# Results for films that contain copper: maximum atomic spin moment, density of states near the Fermi level and work function

Below are 8 films that contain copper with their maximum atomic spin moment, density of states near the Fermi level and work function, each calculated with PBEsol using GPAW. Structure relaxation had been done separately, with PBE.

```json
[
  {"crystal": "MgCu2O3(010)", "crystal structure": "Pmmn", "film": "9.5 Å", "max. spin moment of an atom (μB)": 0.31, "DOS within 0.2 eV of the Fermi level (states/eV per atom)": 0.5, "work function (eV)": 5.53},
  {"crystal": "Ni3CuPt2(110)", "crystal structure": "–", "film": "12 Å, Cu at the surface", "max. spin moment of an atom (μB)": 0.76, "DOS within 0.2 eV of the Fermi level (states/eV per atom)": 1.5, "work function (eV)": 4.80},
  {"crystal": "FeNiCuO3(001)", "crystal structure": "–", "film": "13 Å, Cu at the surface", "max. spin moment of an atom (μB)": 3.69, "DOS within 0.2 eV of the Fermi level (states/eV per atom)": 0.5, "work function (eV)": 4.72},
  {"crystal": "Al3Co5Cu5Sn2(100)", "crystal structure": "–", "film": "7 Å, Sn at the surface", "max. spin moment of an atom (μB)": 1.32, "DOS within 0.2 eV of the Fermi level (states/eV per atom)": 0.9, "work function (eV)": 4.46},
  {"crystal": "Fe3Cu2(001)", "crystal structure": "–", "film": "9 Å, Cu at the surface", "max. spin moment of an atom (μB)": 2.42, "DOS within 0.2 eV of the Fermi level (states/eV per atom)": 0.8, "work function (eV)": 4.29},
  {"crystal": "CoCu2(110)", "crystal structure": "fluorite", "film": "5.9 Å", "max. spin moment of an atom (μB)": 1.79, "DOS within 0.2 eV of the Fermi level (states/eV per atom)": 1.5, "work function (eV)": 4.12},
  {"crystal": "CoCu(11-20)", "crystal structure": "WC type", "film": "6.2 Å", "max. spin moment of an atom (μB)": 1.85, "DOS within 0.2 eV of the Fermi level (states/eV per atom)": 1.1, "work function (eV)": 4.00},
  {"crystal": "Ti3CuSi2(100)", "crystal structure": "–", "film": "10 Å, Cu at the surface", "max. spin moment of an atom (μB)": 0.33, "DOS within 0.2 eV of the Fermi level (states/eV per atom)": 0.9, "work function (eV)": 3.14}
]
```

We see no clear trend linking the maximum atomic spin moment to the work function in this set. In this table, FeNiCuO3(001) has the largest maximum atomic spin moment, at 3.69 μB, and MgCu2O3(010) the smallest, at 0.31 μB.